### Distance to the site's neighbours and change in volume per atom for a set of point defects in crystals that contain indium

We calculated the distance to the site's neighbours and change in volume per atom of 10 point defects in crystals that contain indium with PBE+D3(BJ), using VASP 6.6.1. The results are given in the table.

\begin{tabular}{lrrrr}
\hline
crystal & crystal structure & defect & mean distance to neighbours (Å) & change in volume (\%) \\
\hline
GaIn3Se2S2 & P3m1 & Zn-doped, −3\% biaxial strain in the (0001) plane, cell of 32 atoms & 2.415 & -2.450 \\
In2SeS & P-6m2 & 6.25\% Zn & 2.453 & -2.050 \\
VInP2Br2 & P-6m2 & 12.5\% Si & 2.455 & -0.094 \\
In4TeSe2S & P3m1 & As-doped, cell of 32 atoms & 2.611 & -0.486 \\
Ga6In2Se5S3 & P3m1 & 16.7\% Cd & 2.627 & 0.749 \\
GaIn3Se3S & P3m1 & Hg-doped, −1.6\% biaxial strain in the (0001) plane, cell of 32 atoms & 2.687 & -1.154 \\
Ga2In2SeS3 & P3m1 & Hg-doped, +1.5\% biaxial strain in the (0001) plane, cell of 32 atoms & 2.713 & -0.930 \\
Ga4In4Se7S & Pm & 12.5\% Pb & 2.809 & 2.566 \\
Ga3InS4 & P3m1 & Sb-doped, cell of 32 atoms & 2.826 & 2.690 \\
In3Ag7 & P3m1 & 16.7\% Sn & 3.034 & 0.381 \\
\hline
\end{tabular}

Crystals with a larger distance to the site's neighbours mostly have a larger change in volume per atom as well. An exception is Hg-doped GaIn3Se3S. Its distance to the site's neighbours is larger than that of VInP2Br2 with 12.5% Si (2.687 Å against 2.455 Å), but its change in volume per atom is smaller: -1.154 % against -0.094 %.

Hg-doped Ga2In2SeS3 and Ga6In2Se5S3 with 16.7% Cd are also an exception. Hg-doped Ga2In2SeS3 has the larger distance to the site's neighbours (2.713 Å against 2.627 Å), yet its change in volume per atom is smaller (-0.930 % against 0.749 %). The distance to the site's neighbours is largest for In3Ag7 with 16.7% Sn and smallest for Zn-doped GaIn3Se2S2.